We report here the change in volume per atom and maximum gap near the Fermi level of 15 boron-doped crystals. Each value comes from a PBE calculation run in GPAW.

```
crystal    crystal structure                                                                defect  change in volume (%)  max. gap near the Fermi level (eV)
SiGeO4                   I-4                                             B-doped, cell of 30 atoms                  −4.3                                 4.0
HfSiO4                 I-4m2      B-doped, +1% biaxial strain in the (001) plane, cell of 24 atoms                  −3.7                                 4.3
SiGe2                     Pm                                             B-doped, cell of 24 atoms                  −3.7                                 0.3
Si5GeSnC5                 R3                                             B-doped, cell of 24 atoms                  −3.1                                 1.4
SiGe                     R3m                                             B-doped, cell of 32 atoms                  −2.8                                 0.3
Si3Ge5                  P3m1                                             B-doped, cell of 32 atoms                  −2.7                                 0.3
YNbSi2O8                 I-4                                             B-doped, cell of 24 atoms                  −2.1                                 2.3
Si7Ge                  P-43m                                             B-doped, cell of 64 atoms                  −1.7                                 0.4
Zn4Te2SeS               P3m1                                             B-doped, cell of 32 atoms                  −1.7                                 0.5
BaGeF6                  R-3m   B-doped, +1.6% biaxial strain in the (0001) plane, cell of 32 atoms                   0.3                                 5.3
Rb2PdC2                P-3m1  B-doped, −0.75% biaxial strain in the (0001) plane, cell of 30 atoms                   0.4                                 1.2
C                    diamond                                             B-doped, cell of 32 atoms                   0.9                                 3.9
Si6GeC5                 P31m                                             B-doped, cell of 36 atoms                   1.0                                 1.1
Si3GeO8                 C2/m                                             B-doped, cell of 36 atoms                   1.2                                 3.3
SiC                   P6_3mc                                             B-doped, cell of 32 atoms                   1.4                                 1.5
```

The maximum gap near the Fermi level does not follow the change in volume per atom in any evident way for this set of crystals. The 5 crystals that contain carbon have a mean change in volume per atom of 0.1 %, the others one of −2.1 %. Among these crystals, B-doped SiC has the largest change in volume per atom (1.4 %), while B-doped SiGeO4 has the smallest (−4.3 %).